We calculated band gap, net spin moment per atom and lattice parameter a for 7 crystals of space group Cmmm that contain fluorine. The method was PBE. The program was Quantum ESPRESSO. The results are listed below.

```
crystal  band gap (eV)  net moment per atom (μB)  a (Å)
MgCrF4            0.00                       0.7  6.596
FeSnF4            0.35                       0.7  7.305
CrCuF4            0.00                       0.5  6.747
FeNiF4            0.00                       0.4  6.667
FeCoF4            0.00                       0.2  6.690
VBiN2F2           0.00                       0.2  6.737
MnFeF4            0.31                       0.2  6.811
```

The lattice parameters a mostly follow the band gaps. A crystal with a larger band gap usually has a larger lattice parameter a. The lattice parameter a ranges from 6.596 Å for MgCrF4 to 7.305 Å for FeSnF4.

Measured band gaps are usually larger than those from PBE.